### Crystals of space group P-4m2: calculated volume per atom and elastic constant C11

For 8 crystals of space group P-4m2, the volume per atom and elastic constant C11 were calculated with VASP at the HSE06 level. The results are given in the table.

```
crystal,volume per atom (Å³),C11 (GPa)
MgCdTe2,34.48,61.5
AlAgTe2,30.77,76.9
MgCdSe2,27.61,78.2
MgCdS2,24.03,93.2
B2SbAs,15.67,286.0
B2AsP,12.51,380.8
B2AsN,9.42,488.8
B2PN,8.58,546.5
```

- The ordering by the elastic constant C11 is the exact reverse of the ordering by the volume per atom.
- Among the crystals listed, the volume per atom is largest for MgCdTe2, at 34.48 Å³, and smallest for B2PN, at 8.58 Å³.
- The 4 crystals that contain boron have a mean volume per atom of 11.54 Å³, while the mean for the others is 29.22 Å³.
- Along the series MgCdS2 24.03 Å³, MgCdSe2 27.61 Å³, MgCdTe2 34.48 Å³, obtained by replacing one element with its heavier group homologues, a steady rise in the volume per atom is observed.